# Survey of degree of spin polarisation near the Fermi level and net spin moment per atom across crystals of two elements

The degree of spin polarisation near the Fermi level and net spin moment per atom tabulated here were calculated for 10 crystals of two elements. The calculations used revPBE and were run in GPAW.

```
crystal   structure  degree of spin polarisation (%)  net moment per atom (μB)
Al2Co     CdI2 type                            13.38                     0.196
AlCo        WC type                            26.23                     0.352
NiPt2      fluorite                            47.79                     0.610
GaFe3    Cu3Au type                            52.70                     1.765
TiCo      CsCl type                            54.49                     0.435
VFe       CsCl type                            57.32                     0.405
CoSi      CsCl type                            57.66                     0.327
Fe3Pt    Cu3Au type                            69.57                     2.173
VPt3     Cu3Au type                            72.31                     0.309
VO2        fluorite                           100.00                     0.333
```

At 100.00 %, the degree of spin polarisation near the Fermi level of VO2 exceeds that of every other entry, and at 13.38 %, the degree of spin polarisation near the Fermi level of Al2Co is below all the rest. No clear relationship between the net spin moment per atom and the degree of spin polarisation near the Fermi level emerges from this table. The 3 crystals that contain vanadium have a mean degree of spin polarisation near the Fermi level of 76.54 %, against 45.97 % for the rest. Although the net spin moment per atom of CoSi (0.327 μB) is close to that of VO2 (0.333 μB), their degrees of spin polarisation near the Fermi level differ markedly: 57.66 % against 100.00 %.